The band gaps of 14 crystals that contain lithium were calculated with revPBE, using GPAW 26.7.0, and are given in the table. Relaxation of the structures was done earlier, with PBEsol. Mean atomic mass is not a calculated result. It follows from the formula. Calculations like these say nothing on whether all the crystals can be made. Some of them exist only on paper.

```
crystal        structure  band gap (eV)  mean atomic mass (u)
Li5BrCl4            Immm          5.814                  25.6
Li2Se       antifluorite          3.643                  31.0
LiCdPO4             Pnma          3.551                  30.6
LiGaO2            Pna2_1          3.543                  27.2
Li8TiO6              R-3          3.489                  13.3
CaLiHfNbO6         F-43m          2.623                  41.4
Li2TeO4             Cmcm          2.199                  29.4
LiHgPO4             Pnma          1.857                  43.2
Rb2LiBiCl6        P4/mmm          1.578                  60.0
Li2PdO2             Immm          1.299                  30.5
Li3N              P6/mmm          1.103                   8.7
NaLiFe2P2           P4mm          0.000                  33.9
Li2TiPbSe4          Pmm2          0.000                  73.1
LiCuO2              P3m1          0.000                  25.6
```

Sorting by band gap gives no clear trend in mean atomic mass.